### Results for point defects in crystals that contain silver: defect formation energy, outward shift of the neighbours and maximum shift of a host atom

This table collects our PBE results for the defect formation energy, outward shift of the neighbours and maximum shift of a host atom of 11 point defects in crystals that contain silver. We run all calculations in VASP 6.6.1.

```
crystal	crystal structure	defect	defect formation energy (eV)	mean outward shift of neighbours (Å)	max. shift of a host atom (Å)
Ag	fcc	Ag vacancy, cell of 26 atoms	0.871	0.0	0.032
Cu5Ag3O4	P2/m	Cu vacancy (8-fold site), cell of 23 atoms	0.807	0.0	0.086
La2CuAgSb4	P-4m2	Ag-on-Sb antisite (site 2 of 3), cell of 32 atoms	0.734	0.0	0.096
Al2CuAgO4	P-6m2	Ag vacancy, cell of 31 atoms	0.699	0.0	0.050
AgPb	CsCl type	Pb vacancy, cell of 31 atoms	0.611	-0.5	0.537
CuAgO	Cmme	Ag vacancy, cell of 23 atoms	0.450	-0.1	0.100
TaAgO3	R-3c	Ta-on-Ag antisite, cell of 30 atoms	0.445	-0.4	0.644
ZnInAg6	P4/mmm	Zn-on-In antisite, cell of 32 atoms	0.061	-0.1	0.068
In2CuAgSe4	I-4	Cu-on-Ag antisite, cell of 32 atoms	-0.010	-0.2	0.175
CuAg7O4	R-3m	Cu-on-Ag antisite (site 2 of 3), cell of 24 atoms	-0.229	-0.2	0.248
Li2AlAgN2	Pmn2_1	Ag vacancy, cell of 23 atoms	-0.806	-0.2	1.987
```

Crystals with a larger outward shift of the neighbours mostly have a smaller maximum shift of a host atom. The tendency does not hold for the Ag-on-Sb antisite in La2CuAgSb4 and the Zn-on-In antisite in ZnInAg6. Although the Ag-on-Sb antisite in La2CuAgSb4 has the larger outward shift of the neighbours of the two, 0.0 Å against -0.1 Å, its maximum shift of a host atom of 0.096 Å is larger than the 0.068 Å of the Zn-on-In antisite in ZnInAg6. The tendency fails for the Ag vacancy in Li2AlAgN2 and the Pb vacancy in AgPb too. Here the Ag vacancy in Li2AlAgN2 reaches the larger outward shift of the neighbours (-0.2 Å against -0.5 Å), and yet the maximum shift of a host atom of the Ag vacancy in Li2AlAgN2 is larger than that of the Pb vacancy in AgPb, at 1.987 Å compared with 0.537 Å. The maximum shift of a host atom is largest for the Ag vacancy in Li2AlAgN2, at 1.987 Å, and smallest for the Ag vacancy in Ag, at 0.032 Å. For the remaining crystals the mean maximum shift of a host atom is 0.654 Å, while for the 6 that contain copper it is 0.126 Å.

The report treats neutral defects and gives their energies for atom exchange with the pure elements.